**Calculated distance to the site's neighbours and change in volume per atom of point defects in crystals that contain cadmium**

For 17 point defects in crystals that contain cadmium, the distance to the site's neighbours and change in volume per atom below were calculated with PBE in Quantum ESPRESSO.

| crystal | crystal structure | defect | mean distance to neighbours (Å) | change in volume (%) |
|---|---|---|---|---|
| Zn2CdO3 | P3m1 | In-doped, cell of 24 atoms | 2.0975 | 0.2 |
| Zn3Cd2Te3Se2 | R3m | 11.1% P | 2.3862 | -3.0 |
| MgCd2S3 | P6_3mc | In-doped, cell of 36 atoms | 2.6511 | 1.1 |
| Mg2CdO3 | Immm | 16.7% F | 2.3919 | 8.3 |
| CdHgTeSe | R3m | Au-doped, cell of 28 atoms | 2.6984 | -1.3 |
| ZnCdO2 | P3m1 | 5.56% N | 2.0715 | -0.1 |
| Zn2CdTe3 | P3m1 | 8.33% As | 2.4964 | -2.4 |
| Cd2TeSe | P3m1 | S-doped, cell of 36 atoms | 2.6318 | -0.6 |
| CdAl2O4 | spinel | Zn-doped, cell of 56 atoms | 2.0007 | -1.2 |
| Zn3CdO4 | R3m | Al-doped, cell of 32 atoms | 1.8305 | -0.5 |
| MgZn3Cd2O6 | P3m1 | In-doped, cell of 36 atoms | 2.1006 | 0.3 |
| Cd2SnO4 | Imma | N-doped, cell of 28 atoms | 2.1936 | 0.3 |
| CdSnS3 | R-3 | In-doped, cell of 30 atoms | 2.6077 | 0.9 |
| CdBiS2Br | C2/m | Sb-doped, cell of 30 atoms | 2.9354 | 3.0 |
| Cd4Te3Se | P3m1 | 16.7% Sb | 2.8717 | -0.5 |
| MnCd3S4 | I-42m | In-doped, cell of 32 atoms | 2.6167 | 0.7 |
| HgCdSe2 | P3m1 | S-doped, cell of 36 atoms | 2.6031 | -0.7 |

Of these, Sb-doped CdBiS2Br has the largest distance to the site's neighbours (2.9354 Å) and Al-doped Zn3CdO4 the smallest distance to the site's neighbours (1.8305 Å). The distance to the site's neighbours gives no clear guide to the change in volume per atom here. Zn3Cd2Te3Se2 with 11.1% P and Mg2CdO3 with 16.7% F nearly match in distance to the site's neighbours (2.3862 Å, 2.3919 Å). In change in volume per atom they clearly do not (-3.0 %, 8.3 %).